Below are work function and net spin moment per atom of 11 films with (110) faces, all computed with PBEsol in Quantum ESPRESSO 7.5.

| crystal | crystal structure | film | work function (eV) | net moment per atom (μB) |
|---|---|---|---|---|
| ZrV2Pt2Si(110) | – | 8 Å, Zr at the surface | 3.81 | 0.33 |
| Fe2Ni(110) | I4/mmm | 8.6 Å | 4.58 | 2.01 |
| NiCu2(110) | – | 8 Å, Ni at the surface | 4.63 | 0.12 |
| FePd(110) | P4/mmm | 9.4 Å | 4.71 | 1.73 |
| FeCo2Ni(110) | P4/mmm | 3.5 Å | 4.76 | 1.84 |
| Al2CoAg(110) | P4/mmm | 8.0 Å | 4.80 | 0.01 |
| CoCu3(110) | P4/mmm | 3.5 Å | 4.80 | 0.47 |
| Co3Ni2Si10(110) | – | 10 Å, Ni at the surface | 4.81 | 0.00 |
| FeCoNi2(110) | P4mm | 5.2 Å | 4.87 | 1.50 |
| CoNi2Cu2(110) | I4/mmm | 5.2 Å | 4.89 | 0.61 |
| Co3Pd(110) | Pmmm | 8.3 Å | 5.10 | 1.44 |

Here work function says little about net spin moment per atom.